## Survey of crystals that contain platinum with respect to density and mean nearest-neighbour distance

For 15 crystals that contain platinum, the density and mean nearest-neighbour distance were calculated with PBE using SIESTA 5.4.2. The results are collected in the following table. The column for mean atomic mass is computed from the formula of each crystal and is independent of the method used.

```
crystal                density (g/cm³)  mean nearest-neighbour distance (Å)  mean atomic mass (u)
PtBi4 (P4/nbm)                    11.6                                 2.98                206.20
PdPt3Bi7Sb (R3)                   11.9                                 2.80                189.69
AgPt (Pmmm)                       15.2                                 2.81                151.48
ZnPtSn2 (P-3m1)                    9.5                                 2.70                124.47
Ni2Pt4Ge3 (Amm2)                  13.7                                 2.50                123.96
PtAs2 (Pa-3)                      10.1                                 2.50                114.97
NiCuPt (half-Heusler)             11.8                                 2.44                105.77
SrAlPt (P-6m2)                     6.8                                 2.80                103.23
Nb12AlAgPt2 (P2/m)                 9.6                                 2.66                102.49
NiPtGe2 (Pmn2_1)                  10.6                                 2.46                 99.76
PdPt2S3 (Cmc2_1)                   8.9                                 2.34                 98.79
Co2PdPtGe4 (Pm)                    9.7                                 2.43                 88.74
Ni2Pt2Si3Ge (Pm)                   9.6                                 2.38                 83.05
Al2CuPt (P3m1)                     8.7                                 2.57                 78.15
Al9Ni2Pt (P4/mmm)                  5.3                                 2.69                 46.28
```

The highest density in the table belongs to AgPt (15.2 g/cm³), the lowest to Al9Ni2Pt (5.3 g/cm³). In general, the mean atomic mass is higher where the density is higher, with some exceptions.

The tendency does not hold for NiPtGe2 and ZnPtSn2: with 10.6 g/cm³ the density of NiPtGe2 is higher than the 9.5 g/cm³ of ZnPtSn2, while the mean atomic mass of NiPtGe2, 99.76 u, is lower than that of ZnPtSn2, 124.47 u. The atoms of ZnPtSn2 occupy more room than those of NiPtGe2 (21.79 Å³ against 15.63 Å³ per atom). This accounts for the lower density of ZnPtSn2, even though its atoms are heavier. Among the crystals in the table, 4 contain aluminium. Their mean density is 7.6 g/cm³, while that of the rest is 11.1 g/cm³. Although the density is almost identical for PdPt3Bi7Sb (11.9 g/cm³) and NiCuPt (11.8 g/cm³), the mean atomic mass is 189.69 u for the former and 105.77 u for the latter.